### Crystals of space group P2_1/c: calculated minimum optical phonon frequency and Poisson's ratio

We calculated the minimum optical phonon frequency and Poisson's ratio of 15 crystals of space group P2_1/c with SevenNet-0 as implemented in SevenNet, and the table that follows reports the values obtained.

\begin{tabular}{lrr}
\hline
crystal & min. optical phonon at Γ (cm⁻¹) & Poisson's ratio \\
\hline
MgGeN2 & 117 & 0.30 \\
Mg3N2O8 & 103 & 0.28 \\
CdGeN2 & 61 & 0.34 \\
BiSbO4 & 39 & 0.33 \\
TaRuO4 & -56 & 0.35 \\
GeSnN2 & 66 & 0.29 \\
MgCoTe4 & 39 & 0.35 \\
NbRuO4 & -90 & 0.37 \\
MgPdTe4 & 22 & 0.41 \\
ScTaO4 & 70 & 0.32 \\
HfTaO4 & -33 & 0.37 \\
Na2CuSi2O6 & 67 & 0.28 \\
LuTaO4 & 46 & 0.22 \\
HfZn2SiO6 & 51 & 0.31 \\
LuScAl2S6 & 27 & 0.31 \\
\hline
\end{tabular}

On the whole, the minimum optical phonon frequency is lower where the Poisson's ratio is higher, even if not every pair of crystals follows this pattern. An exception to the trend appears when ScTaO4 is compared with LuTaO4. The Poisson's ratio of ScTaO4, 0.32, is higher than that of LuTaO4, 0.22, and still its minimum optical phonon frequency is higher, 70 cm⁻¹ against 46 cm⁻¹. Another exception is found when CdGeN2 is compared with LuScAl2S6. With 0.34 against 0.31, CdGeN2 has the higher Poisson's ratio of the two, yet its minimum optical phonon frequency is higher, namely 61 cm⁻¹ as opposed to 27 cm⁻¹ for LuScAl2S6. The Poisson's ratio spans a range from 0.22 for LuTaO4 up to 0.41 for MgPdTe4.

As recorded in the phonon table that follows, imaginary frequencies are written as negative values. Whenever one appears, the structure cannot be regarded as stable in its present form. It should be kept in mind that such calculations cannot tell whether each of these crystals can be made, and several are known only on paper.